We consider 15 films with (11-20) faces. Their minimum direct gap, electron affinity and ionisation energy were calculated at the HSE06 level with VASP and are listed in the table. The crystal structures had been relaxed with LDA before these calculations.

| crystal | crystal structure | film | minimum direct gap (eV) | electron affinity (eV) | ionisation energy (eV) |
|---|---|---|---|---|---|
| Sr2CaF6(11-20) | P-3m1 | 7.9 Å | 7.2 | 0.9 | 8.13 |
| ZnS(11-20) | R3m | 5.6 Å | 4.0 | 2.9 | 6.81 |
| Mg4Se3S(11-20) | R3m | 10.3 Å | 3.9 | 3.0 | 6.84 |
| InGaZnO4(11-20) | R3m | 8.2 Å | 3.3 | 4.0 | 7.11 |
| GaInAsP(11-20) | R3m | 4.0 Å | 2.6 | 3.4 | 5.76 |
| CaBe2As2(11-20) | P-3m1 | 7.6 Å | 2.5 | 2.5 | 4.43 |
| Sc2InN3(11-20) | P3m1 | 3.4 Å | 2.4 | 2.2 | 4.60 |
| Si(11-20) | P6_3/mmc | 9.5 Å, H-capped | 2.2 | 3.2 | 5.16 |
| GaAlAs2(11-20) | R3m | 8.0 Å | 2.2 | 3.9 | 5.58 |
| CdHgSeS(11-20) | P3m1 | 8.4 Å | 2.2 | 4.1 | 6.23 |
| ScAlN2(11-20) | P-6m2 | 5.2 Å | 2.0 | 2.2 | 4.18 |
| Al2SbAs(11-20) | R3m | 10.4 Å | 1.6 | 4.3 | 5.40 |
| AlBAs2(11-20) | R3m | 12.8 Å | 1.4 | 4.3 | 5.11 |
| In3AsP2(11-20) | P3m1 | 6.3 Å | 1.4 | 4.4 | 5.48 |
| Y3C2Br(11-20) | P-3m1 | 7.2 Å | 1.0 | 1.8 | 2.84 |

In general, the minimum direct gap is larger where the ionisation energy is higher, with some exceptions. Compared with CaBe2As2(11-20), In3AsP2(11-20) has a higher ionisation energy (5.48 eV versus 4.43 eV) but a minimum direct gap that is smaller (1.4 eV versus 2.5 eV), contrary to the general tendency. Among these crystals, Sr2CaF6(11-20) has the largest minimum direct gap, 7.2 eV, and Y3C2Br(11-20) the smallest, 1.0 eV.